Table of change in volume per atom and distance to the site's neighbours for silicon-doped crystals

PBE calculations in VASP give the change in volume per atom and distance to the site's neighbours of the 12 silicon-doped crystals listed here.

| crystal | crystal structure | defect | change in volume (%) | mean distance to neighbours (Å) |
|---|---|---|---|---|
| Li2PtSb | F-43m | Si-doped, cell of 32 atoms | −2.1 | 2.53 |
| Cu3AsSe4 | I-42m | Si-doped, cell of 32 atoms | −1.4 | 2.35 |
| In2SbP | R3m | Si-doped, cell of 28 atoms | −1.3 | 2.46 |
| CaNi2As2 | I4/mmm | Si-doped, cell of 25 atoms | −0.9 | 2.32 |
| ZnAl | R-3m | Si-doped, cell of 32 atoms | −0.2 | 2.82 |
| Al5Sb2As2P | Cm | Si-doped, cell of 30 atoms | −0.1 | 2.45 |
| GaAl3As4 | P2/m | Si-doped, cell of 32 atoms | −0.1 | 2.61 |
| AlInSbP | Cm | Si-doped, cell of 24 atoms | 0.0 | 2.46 |
| Ga7Te10 | R32 | Si-doped, cell of 34 atoms | 0.0 | 2.59 |
| Al3InAs2P2 | Pm | Si-doped, +2.4% biaxial strain in the (001) plane, cell of 32 atoms | 0.1 | 2.52 |
| Ga3AsPN | P3m1 | Si-doped, cell of 24 atoms | 0.4 | 2.36 |
| Ga4As3P | Amm2 | Si-doped, cell of 32 atoms | 0.5 | 2.41 |

No clear link between distance to the site's neighbours and change in volume per atom appears in these data.